**Maximum gap near the Fermi level, substitution energy and distance to the site's neighbours of bismuth-doped crystals**

The table below lists the maximum gap near the Fermi level, substitution energy and distance to the site's neighbours of 6 bismuth-doped crystals. All values were calculated with r2SCAN+D4 in the unnamed plane-wave code.

```
crystal,crystal structure,defect,max. gap near the Fermi level (eV),substitution energy (eV),mean distance to neighbours (Å)
Cs2TeCl6,Fm-3m,"Bi-doped, cell of 36 atoms",2.67,-0.635,2.64
SiS2,I-42d,"Bi-doped, cell of 48 atoms",1.73,2.857,2.58
SiC,P6_3mc,"Bi-doped, cell of 32 atoms",1.61,6.974,2.16
Al2CuAgTe4,I-4,"Bi-doped, cell of 32 atoms",1.29,1.802,2.71
SbS2,–,"Bi-doped, sheet, cell of 30 atoms",0.96,1.774,2.93
Ga2TeSe2,I4_1md,"Bi-doped, cell of 30 atoms",0.82,1.224,2.71
```

I found that a larger distance to the site's neighbours usually went together with a smaller maximum gap near the Fermi level. The trend was broken by Bi-doped Cs2TeCl6 and Bi-doped SiC: although the distance to the site's neighbours of Bi-doped Cs2TeCl6 (2.64 Å) was larger than that of Bi-doped SiC (2.16 Å), its maximum gap near the Fermi level (2.67 eV) was larger than that of Bi-doped SiC (1.61 eV). The largest distance to the site's neighbours in the table was found for Bi-doped SbS2, at 2.93 Å, while the smallest distance to the site's neighbours was that of Bi-doped SiC, at 2.16 Å. The defect energies were for neutral defects, with atoms exchanged with the pure elements.